# A comparison of change in volume per atom, density of states near the Fermi level and distance to the site's neighbours among point defects in crystals that contain silicon

The entries of the following table give the change in volume per atom, density of states near the Fermi level and distance to the site's neighbours of 8 point defects in crystals that contain silicon, as computed with PBEsol in VASP.

```json
[
  {"crystal": "Si5C", "crystal structure": "P-6m2", "defect": "25% O", "change in volume (%)": 2.326, "DOS within 0.4 eV of the Fermi level (states/eV per atom)": 0.1, "mean distance to neighbours (Å)": 2.05},
  {"crystal": "ZnSiBiAs", "crystal structure": "R3m", "defect": "Sn-doped, cell of 28 atoms", "change in volume (%)": 1.591, "DOS within 0.4 eV of the Fermi level (states/eV per atom)": 0.2, "mean distance to neighbours (Å)": 2.57},
  {"crystal": "W4Si5Ge3", "crystal structure": "Amm2", "defect": "25% Mo", "change in volume (%)": -0.120, "DOS within 0.4 eV of the Fermi level (states/eV per atom)": 0.2, "mean distance to neighbours (Å)": 2.64},
  {"crystal": "Ni4Si3Ge", "crystal structure": "Pmm2", "defect": "16.7% As", "change in volume (%)": 2.260, "DOS within 0.4 eV of the Fermi level (states/eV per atom)": 0.4, "mean distance to neighbours (Å)": 2.54},
  {"crystal": "TaIrSi", "crystal structure": "Pnma", "defect": "25% Ga", "change in volume (%)": 1.339, "DOS within 0.4 eV of the Fermi level (states/eV per atom)": 0.4, "mean distance to neighbours (Å)": 2.61},
  {"crystal": "TiPdSi2", "crystal structure": "P4/mmm", "defect": "25% Ga", "change in volume (%)": 0.758, "DOS within 0.4 eV of the Fermi level (states/eV per atom)": 0.5, "mean distance to neighbours (Å)": 2.72},
  {"crystal": "Ta5Si3", "crystal structure": "P6_3/mcm", "defect": "Nb-doped, cell of 32 atoms", "change in volume (%)": -0.007, "DOS within 0.4 eV of the Fermi level (states/eV per atom)": 0.6, "mean distance to neighbours (Å)": 2.63},
  {"crystal": "Ti3MoSi3Ge", "crystal structure": "Pmm2", "defect": "8.33% Ga, −2.4% biaxial strain in the (001) plane", "change in volume (%)": 0.433, "DOS within 0.4 eV of the Fermi level (states/eV per atom)": 0.6, "mean distance to neighbours (Å)": 2.75}
]
```

For W4Si5Ge3 with 25% Mo and Nb-doped Ta5Si3, the distance to the site's neighbours takes almost the same value (2.64 Å and 2.63 Å), whereas the density of states near the Fermi level clearly does not (0.2 states/eV per atom and 0.6 states/eV per atom). The distance to the site's neighbours and the density of states near the Fermi level broadly rise together. Where the distance to the site's neighbours is larger, the density of states near the Fermi level is usually higher too. The trend does not hold for every pair. For W4Si5Ge3 with 25% Mo the distance to the site's neighbours is 2.64 Å, larger than the 2.54 Å of Ni4Si3Ge with 16.7% As, but the density of states near the Fermi level of W4Si5Ge3 with 25% Mo is 0.2 states/eV per atom, which is lower than the 0.4 states/eV per atom found for Ni4Si3Ge with 16.7% As.